## Table of minimum direct gaps for crystals of space group P3m1

This table collects calculated minimum direct gaps for 9 crystals of space group P3m1, obtained with r2SCAN+D3(BJ) in VASP 6.6.1. Unlike the other columns, the mean atomic mass is not calculated but taken from the formula.

\begin{tabular}{lrr}
\hline
crystal & minimum direct gap (eV) & mean atomic mass (u) \\
\hline
Al2InBP4 & 0.238 & 37.94 \\
Hf4TiSe8S2 & 0.406 & 97.18 \\
SiGe3 & 0.624 & 61.49 \\
Pt4SeS7 & 0.950 & 90.31 \\
Mo4Se7S & 1.005 & 80.72 \\
Ga5In3Se6S2 & 1.220 & 76.94 \\
AgGaS2 & 1.513 & 60.43 \\
ZrHfSnS6 & 1.937 & 64.53 \\
ZrSnS4 & 1.978 & 56.36 \\
\hline
\end{tabular}

Of all entries, ZrSnS4 has the largest minimum direct gap (1.978 eV) and Al2InBP4 the smallest minimum direct gap (0.238 eV). Sorting by the minimum direct gap gives no clear order in the mean atomic mass.